**Calculated substitution energy and gap between filled and empty levels of point defects in crystals that contain silicon**

Listed here are 10 point defects in crystals that contain silicon with their substitution energy and gap between filled and empty levels. All values were calculated with HSE06 in the unnamed code.

```
crystal      crystal structure                      defect  substitution energy (eV)  gap between filled and empty levels (eV)
ZnCu2SiTe4               I-42m  Sn-doped, cell of 32 atoms                     2.198                                       0.0
CuAgHgSiSe4                I-4  Bi-doped, cell of 32 atoms                     1.199                                       0.0
CdAg2SiS4               Pmn2_1  Ga-doped, cell of 32 atoms                     1.301                                       0.0
SiB3                      Imma  Bi-doped, cell of 64 atoms                     2.869                                       0.0
ZnCu2SiS4               Pmn2_1  Sb-doped, cell of 32 atoms                     2.858                                       0.7
ZnCdSi2As4                 I-4  Hg-doped, cell of 64 atoms                     0.806                                       1.6
Ba2SiTe4                P2_1/m  Sr-doped, cell of 28 atoms                     0.574                                       1.8
SiC                       P3m1  Ge-doped, cell of 70 atoms                     4.593                                       2.2
MgSiO3                    C2/c   B-doped, cell of 40 atoms                     3.960                                       2.4
Ni2SiO4                 spinel  Cu-doped, cell of 28 atoms                     2.104                                       2.8
```

For substitution energy, the extremes are Ge-doped SiC with 4.593 eV and Sr-doped Ba2SiTe4 with 0.574 eV. The gap between filled and empty levels and the substitution energy show no clear relation in this table.